Using VASP 6.6.1 and PBE+U, we determined the band gap on the k-point mesh and formation energy of 17 crystals that contain nickel. The table summarizes these results. Gaps under 0.1 eV are given as zero. The column for mean atomic mass followed from the composition alone and did not depend on the calculations.

```
crystal       structure  gap on the k-point mesh (eV)  mean atomic mass (u)  formation energy (eV/atom)
Sr2Ni3F10          C2/m                           5.5                  36.1                       -3.06
Pr2NiO4        P4_2/ncm                           2.7                  57.8                       -2.98
Rb2KNiF6            P-1                           2.6                  38.3                       -2.66
BaNi2P2O8           R-3                           4.5                  34.2                       -2.56
Cr3NiP4O16           Pm                           0.0                  24.8                       -2.42
LiNiPO4            Pnma                           4.5                  22.9                       -2.38
Sr4Ni2O7           Cmce                           0.4                  44.6                       -2.33
Na2V2NiO7            P1                           3.1                  26.5                       -2.15
Mn3NiAs2O9           C2                           1.5                  34.5                       -1.83
Na4VNi3O8          R-3m                           0.0                  27.9                       -1.68
SrNi2Bi2O7           C2                           1.7                  61.2                       -1.54
NiBi2O4        P4_2/mbc                           2.0                  77.2                       -1.48
NiTeO4           P2_1/c                           1.0                  41.7                       -1.42
CaNi3Pt4O12        Im-3                           0.4                  59.4                       -1.21
Eu2Ni12As4P3        P-6                           0.0                  66.7                       -0.54
GdNi9Si2       I4_1/amd                           0.0                  61.8                       -0.47
EuCd9Ni2         P6/mmm                           0.0                 106.8                       -0.09
```

The formation energy tended to fall as the band gap on the k-point mesh rose. One deviation concerned NiBi2O4 and Cr3NiP4O16. Although NiBi2O4 had the larger band gap on the k-point mesh, with 2.0 eV against 0.0 eV, its formation energy (-1.48 eV/atom) was higher than that of Cr3NiP4O16 (-2.42 eV/atom).

A further exception was found for SrNi2Bi2O7 and Sr4Ni2O7: SrNi2Bi2O7 had the larger band gap on the k-point mesh (1.7 eV against 0.4 eV), yet its formation energy of -1.54 eV/atom was higher than the -2.33 eV/atom of Sr4Ni2O7. Among these crystals, the formation energy was highest for EuCd9Ni2, with -0.09 eV/atom, and lowest for Sr2Ni3F10, with -3.06 eV/atom.